Maximum gap near the Fermi level, distance to the site's neighbours and change in volume per atom for a set of point defects in crystals that contain fluorine

The table lists the maximum gap near the Fermi level, distance to the site's neighbours and change in volume per atom of 7 point defects in crystals that contain fluorine. All values were calculated with PBEsol in Quantum ESPRESSO.

```
crystal    crystal structure                      defect  max. gap near the Fermi level (eV)  mean distance to neighbours (Å)  change in volume (%)
Cs2InAgF6              Fm-3m                     16.7% O                               1.595                           2.0156                  −4.4
BaAlBO3F2              P-62c   K-doped, cell of 48 atoms                               6.221                           2.9511                   0.9
SrF2                fluorite   S-doped, cell of 24 atoms                               4.670                           2.7027                   6.0
LiCd5O3F5                R3m  In-doped, cell of 28 atoms                               0.362                           2.0743                  −0.8
CsCdF3      cubic perovskite  Rb-doped, cell of 40 atoms                               3.135                           3.1209                  −0.4
SrSnF4                  R-3m   H-doped, cell of 24 atoms                               2.658                           2.4453                  −0.1
Cs2MgZnF6              Fm-3m  Li-doped, cell of 40 atoms                               5.698                           2.2318                   0.8
```

A larger change in volume per atom tended to go with a larger maximum gap near the Fermi level in this table. An example that did not follow was S-doped SrF2 against K-doped BaAlBO3F2. The change in volume per atom was 6.0 % for S-doped SrF2 and 0.9 % for K-doped BaAlBO3F2, yet the maximum gap near the Fermi level of S-doped SrF2 (4.670 eV) was smaller than that of K-doped BaAlBO3F2 (6.221 eV). The maximum gap near the Fermi level was largest for K-doped BaAlBO3F2 and smallest for In-doped LiCd5O3F5, with values of 6.221 eV and 0.362 eV.